# Calculated Debye temperature, volume per atom and bulk modulus of crystals of the Cu3Au type

Below are calculated values for 17 crystals of the Cu3Au type. The table gives the Debye temperature, volume per atom and bulk modulus, computed with LDA in GPAW.

```
crystal  elastic Debye temperature (K)  volume per atom (Å³)  bulk modulus (GPa)
TaHg3                            217.7                  18.9               145.0
LaPd3                            289.7                  17.5               144.2
CdAu3                            158.8                  17.1               165.2
InAg3                            217.5                  17.0               122.2
Mg3Ni                            416.4                  16.4                66.8
Ti3Hg                            333.5                  16.4               139.7
Ag3Au                            224.3                  16.2               152.4
YPd3                             331.0                  16.2               162.4
LuPd3                            312.8                  15.7               174.6
InPt3                            272.6                  15.5               244.0
ScPd3                            372.9                  14.9               186.8
Al3Rh                            428.1                  13.9               153.7
Pd3Ru                            399.2                  13.9               258.9
TiRh3                            515.5                  13.5               276.6
VRh3                             561.6                  13.0               303.4
Ni3Ru                            500.5                  10.8               283.1
FeNi3                            539.6                  10.3               250.1
```

Crystals with a higher Debye temperature mostly have a smaller volume per atom. Mg3Ni and InPt3 break the tendency. With 416.4 K, Mg3Ni has a higher Debye temperature than InPt3, which has 272.6 K. Yet the volume per atom of Mg3Ni, 16.4 Å³, is larger than that of InPt3, 15.5 Å³. The 3 crystals that contain nickel have a mean volume per atom of 12.5 Å³. The others have a mean of 15.7 Å³.

The volumes here come from LDA, which usually underestimates them slightly. The densities are therefore slightly too high.